Table of minimum direct gaps for crystals that contain rubidium

What follows is a table of minimum direct gaps for 13 crystals that contain rubidium, computed with PBE in Elk 10.4.9. The crystal structures themselves had been relaxed beforehand with a different method, PBEsol. Unlike the other columns, the mean atomic mass is simply worked out from the formula and is not a computed result.

| crystal | mean atomic mass (u) | minimum direct gap (eV) |
|---|---|---|
| RbGeI3 (cubic perovskite) | 107.8 | 0.3 |
| CsRbSnI3Br3 (C2) | 106.4 | 0.7 |
| Rb2Se (antifluorite) | 83.3 | 2.3 |
| Rb2Pd3S4 (Fmmm) | 68.7 | 1.2 |
| CsRbClF (P4/mmm) | 68.2 | 4.6 |
| Rb2S (P6_3/mmc) | 67.7 | 2.2 |
| RbIF2 (R-3m) | 62.6 | 2.7 |
| Rb2O (antifluorite) | 62.3 | 2.3 |
| CsRbH2 (R-3m) | 55.1 | 2.5 |
| RbF (rock salt) | 52.2 | 5.9 |
| RbTiCuN2 (P-4m2) | 45.0 | 1.3 |
| RbH (rock salt) | 43.2 | 2.9 |
| Rb2MgF4 (I4/mmm) | 38.7 | 6.7 |

As a rough guide, the crystals whose mean atomic mass is higher are mostly the ones whose minimum direct gap is smaller. An example that does not fit is CsRbClF, whose mean atomic mass of 68.2 u is higher than the 45.0 u of RbTiCuN2, while its minimum direct gap, at 4.6 eV, is larger than the 1.3 eV of RbTiCuN2.

Although Rb2Pd3S4 and CsRbClF hardly differ in mean atomic mass (68.7 u, 68.2 u), they differ clearly in minimum direct gap (1.2 eV, 4.6 eV). The 4 crystals that contain fluorine have a mean minimum direct gap of 5.0 eV, the others one of 1.7 eV.